optPBE-vdW calculations in VASP 6.6.1 give the mean nearest-neighbour distance, formation energy and density shown below for 10 crystals of space group P-3m1. The mean atomic mass is taken from the formula rather than computed.

| crystal | mean nearest-neighbour distance (Å) | formation energy (eV/atom) | mean atomic mass (u) | density (g/cm³) |
|---|---|---|---|---|
| Bi4SeS | 3.03 | -0.1863 | 158 | 8.333 |
| Hf3TiSe8 | 2.65 | -1.3087 | 101 | 6.596 |
| Sb4SeS | 2.89 | -0.1229 | 100 | 5.724 |
| HfTi3Se8 | 2.60 | -1.1998 | 79 | 5.547 |
| TiMo2Se4S2 | 2.53 | -0.7833 | 69 | 5.507 |
| As4SeS | 2.60 | -0.0394 | 68 | 5.026 |
| NbSn3S8 | 2.55 | -0.6226 | 59 | 4.110 |
| Al3Pd2 | 2.55 | -0.7633 | 59 | 5.960 |
| Nb3SnS8 | 2.51 | -0.9540 | 54 | 4.120 |
| Al3Ni2 | 2.45 | -0.6294 | 40 | 4.716 |

The density spans from 4.110 g/cm³ for NbSn3S8 to 8.333 g/cm³ for Bi4SeS. A higher density mostly goes with a higher mean atomic mass. Compared with TiMo2Se4S2, Al3Pd2 has a higher density (5.960 g/cm³, 5.507 g/cm³) and still a lower mean atomic mass (59 u, 69 u). Although the atoms of TiMo2Se4S2 are heavier, TiMo2Se4S2 is the less dense of the two. Its volume per atom, 20.76 Å³, exceeds that of Al3Pd2, 16.37 Å³, and this accounts for the difference. In a further exception, the density of Al3Ni2 is higher than that of NbSn3S8, 4.716 g/cm³ against 4.110 g/cm³, while its mean atomic mass is lower, 40 u against 59 u. NbSn3S8 is less dense than Al3Ni2 although its atoms are heavier, because they take up more room: a volume per atom of 23.75 Å³ against 13.97 Å³. The series As4SeS 5.026 g/cm³, Sb4SeS 5.724 g/cm³, Bi4SeS 8.333 g/cm³ shows a density that rises at every step down the group. Crystals that contain selenium (6 in all) average 6.122 g/cm³ in density, against 4.726 g/cm³ for the remaining ones.